# Table of crystals that contain tantalum with their density of states near the Fermi level and formation energy

The table lists the density of states near the Fermi level and formation energy of 10 crystals that contain tantalum, calculated with PBE in VASP 6.6.1. The calculations do not produce the mean atomic mass. It follows from the formula.

```
crystal	DOS within 0.2 eV of the Fermi level (states/eV per atom)	mean atomic mass (u)	formation energy (eV/atom)
Ti4TaCN4 (Imm2)	0.413	44	-1.44
TiTaN2 (R-3m)	0.436	64	-1.33
Ta2WMoP4 (Pm)	0.467	96	-0.65
Ta2Mo2CN (I-4m2)	0.469	97	-0.44
TiTaNi2Si4 (P2/m)	0.526	57	-0.42
Ta2Nb3C5 (Amm2)	0.837	70	-0.21
TiTaGe2 (R-3m)	0.618	94	-0.21
TaW6 (Fmmm)	0.393	183	-0.03
BaTaInSi2 (Cmmm)	0.710	98	-0.03
Ta3Cu5 (P-6m2)	1.021	108	0.37
```

The lowest formation energy belongs to Ti4TaCN4 (-1.44 eV/atom), the highest formation energy to Ta3Cu5 (0.37 eV/atom). When we move to crystals whose formation energy is higher, the mean atomic mass mostly becomes higher too.

Compare Ta2Nb3C5 with Ta2Mo2CN: the formation energy is -0.21 eV/atom for Ta2Nb3C5 and -0.44 eV/atom for Ta2Mo2CN, while the mean atomic mass is 70 u and 97 u. So the crystal with the higher formation energy here has the lower mean atomic mass. Compare TiTaNi2Si4 with Ta2WMoP4 as well. Here the higher formation energy belongs to TiTaNi2Si4 (-0.42 eV/atom, while Ta2WMoP4 has -0.65 eV/atom), and still TiTaNi2Si4 shows a lower mean atomic mass, namely 57 u against 96 u. The mean formation energy is -1.07 eV/atom among the 3 crystals that contain nitrogen, compared with -0.17 eV/atom among the others.